This table holds calculated band gap and electronic permittivity for 7 crystals of three elements. The calculations were done in VASP at the RPBE level. The crystal structures had been relaxed with PBEsol before these calculations.

| crystal | structure | band gap (eV) | electronic relative permittivity |
|---|---|---|---|
| Rb2PtH6 | Fm-3m | 4.23 | 2.7 |
| Cs2PtH6 | Fm-3m | 4.05 | 2.8 |
| K2PtH6 | Fm-3m | 4.17 | 2.8 |
| Na2PtH6 | Fm-3m | 3.71 | 3.2 |
| LiAgCl2 | P4/mmm | 1.51 | 4.0 |
| MgSiN2 | I-42d | 3.57 | 4.4 |
| Al2AsP | R3m | 1.46 | 8.5 |

No crystal in the table exceeds the electronic permittivity of Al2AsP, which is 8.5, and none falls below that of Rb2PtH6, which is 2.7. There is a tendency for the electronic permittivity to be lower when the band gap is larger. One exception is MgSiN2. Its band gap is larger than that of LiAgCl2 (3.57 eV against 1.51 eV), and still its electronic permittivity, at 4.4, is higher than that of LiAgCl2, at 4.0. Going down a group in the series Na2PtH6 3.2, K2PtH6 2.8, Rb2PtH6 2.7, Cs2PtH6 2.8, the electronic permittivity does not change in one direction throughout. If we separate the 4 crystals that contain hydrogen from the rest, their mean electronic permittivity is 2.9, against 5.6 for the rest.